**Calculated density and volume per atom of crystals of space group Cmce**

Here we summarize PBEsol calculations in VASP of the density and volume per atom for 13 crystals of space group Cmce. The column with the mean atomic mass needs no calculation, since it follows from the formula.

| crystal | density (g/cm³) | mean atomic mass (u) | volume per atom (Å³) |
|---|---|---|---|
| InAg3O2 | 7.036 | 78.40 | 18.50 |
| CoSi2 | 5.228 | 38.37 | 12.19 |
| La2Ni3 | 8.246 | 90.78 | 18.28 |
| LaSb2 | 7.179 | 127.48 | 29.49 |
| PdGe2 | 8.150 | 83.89 | 17.09 |
| MgHfO3 | 7.006 | 50.16 | 11.89 |
| NiGe2 | 7.684 | 67.98 | 14.69 |
| Ba4SO3 | 5.673 | 78.67 | 23.03 |
| Sr2Tl2CuO6 | 7.829 | 67.59 | 14.34 |
| Sn | 6.615 | 118.71 | 29.80 |
| BaSiN2 | 5.302 | 48.36 | 15.14 |
| Na2Te3 | 4.689 | 85.76 | 30.37 |
| Ba4Ti3O10 | 6.139 | 50.17 | 13.57 |

The volume per atom is largest for Na2Te3, with 30.37 Å³, and smallest for MgHfO3, with 11.89 Å³. If you sort the crystals by volume per atom, the mean atomic mass mostly increases along with it, though a few crystals break the pattern. Compare InAg3O2 and PdGe2. The volume per atom is larger for InAg3O2 (18.50 Å³ against 17.09 Å³), but the mean atomic mass of InAg3O2 is lower (78.40 u against 83.89 u), contrary to the trend.